Calculated mean nearest-neighbour distance and surface energy across films with (100) faces

For 10 films with (100) faces, the table reports mean nearest-neighbour distance and surface energy. All entries come from PBEsol calculations run in Quantum ESPRESSO 7.5.

```
crystal          crystal structure    film  mean nearest-neighbour distance (Å)  surface energy (J/m²)
SnO2(100)                   rutile   9.5 Å                                 2.04                  1.280
ZrAl3(100)                  I4/mmm   4.0 Å                                 2.73                  1.875
NiPdGe2(100)                Pmn2_1   3.5 Å                                 2.44                  1.311
Al2B3N5(100)                    C2  12.5 Å                                 1.59                  2.464
CaMnSi(100)                 P4/nmm   9.7 Å                                 2.51                  1.395
NbIrSi(100)                   Pnma   9.6 Å                                 2.47                  3.351
NiB(100)                      Cmcm   7.2 Å                                 1.89                  2.666
Ca3Au(100)                    Pnma  11.7 Å                                 2.98                  0.685
LaBC(100)                     I4mm   8.0 Å                                 1.84                  0.530
Zr2Ti2NbN5(100)               C2/m  17.9 Å                                 2.09                  2.753
```

Among all entries, Ca3Au(100) shows the largest mean nearest-neighbour distance (2.98 Å) and Al2B3N5(100) the smallest (1.59 Å). Here, mean nearest-neighbour distance and surface energy show no consistent connection. Similar mean nearest-neighbour distance need not mean similar surface energy: NiPdGe2(100) (2.44 Å, 1.311 J/m²) and NbIrSi(100) (2.47 Å, 3.351 J/m²) show this.